PBE calculations in CP2K gave the minimum direct gap, mean nearest-neighbour distance and effective electron mass listed here for 6 crystals that contain tin.

| crystal | minimum direct gap (eV) | mean nearest-neighbour distance (Å) | electron mass (mₑ) |
|---|---|---|---|
| ZrTiSn2O8 (I-4) | 2.2 | 1.97 | 0.717 |
| SiGe2SnO8 (C2) | 2.7 | 1.73 | 0.561 |
| MgSc2SnO6 (P-6m2) | 1.1 | 2.03 | 0.550 |
| Al2SnPbO6 (Imm2) | 1.5 | 1.98 | 0.480 |
| HfSnPb2O6 (P4mm) | 2.4 | 2.15 | 0.343 |
| Ca2SnPbO6 (I4/m) | 0.9 | 2.18 | 0.189 |

Of the crystals listed, Ca2SnPbO6 had the largest mean nearest-neighbour distance, 2.18 Å, and SiGe2SnO8 the smallest mean nearest-neighbour distance, 1.73 Å. On the whole, a larger mean nearest-neighbour distance went with a smaller effective electron mass in this table.

The comparison of ZrTiSn2O8 with SiGe2SnO8 ran the other way. With 1.97 Å against 1.73 Å, ZrTiSn2O8 had the larger mean nearest-neighbour distance, yet its effective electron mass of 0.717 mₑ was larger than the 0.561 mₑ of SiGe2SnO8. A similar mean nearest-neighbour distance (1.97 Å for ZrTiSn2O8, 1.98 Å for Al2SnPbO6) did not mean a similar effective electron mass, which came out as 0.717 mₑ and 0.480 mₑ.